## Calculated electron affinity, ionisation energy and minimum direct gap of films with (110) faces

The table below lists the electron affinity, ionisation energy and minimum direct gap of 10 films with (110) faces, calculated with HSE06 in VASP. Structural relaxation was carried out separately, with r2SCAN, before the present calculations.

```
crystal,crystal structure,film,electron affinity (eV),ionisation energy (eV),minimum direct gap (eV)
ScAsO4(110),I4_1/amd,7.1 Å,3.794,9.01,5.22
NaH(110),rock salt,10.2 Å,1.029,4.88,4.35
MgZnO2(110),P4/mmm,8.5 Å,2.603,5.47,4.29
AlN(110),zinc blende,6.2 Å,2.792,6.55,3.97
CuBr(110),zinc blende,6.1 Å,3.868,6.33,2.73
ScAlN2(110),P4/mmm,19.3 Å,2.095,4.24,2.14
HgSe(110),zinc blende,4.3 Å,3.965,5.85,1.88
PbSe(110),rock salt,13.2 Å,3.510,5.02,1.51
TiSnS4(110),Imma,7.5 Å,5.245,6.69,1.44
CsNa2Bi(110),Heusler,5.7 Å,1.766,2.18,0.42
```

There is a general tendency for the ionisation energy to be higher in crystals whose electron affinity is larger. The tendency does not hold for HgSe(110) and ScAsO4(110). Although the electron affinity of HgSe(110) is larger (3.965 eV, compared with 3.794 eV), its ionisation energy of 5.85 eV is lower than the 9.01 eV of ScAsO4(110). The electron affinity ranges from 1.029 eV for NaH(110) to 5.245 eV for TiSnS4(110).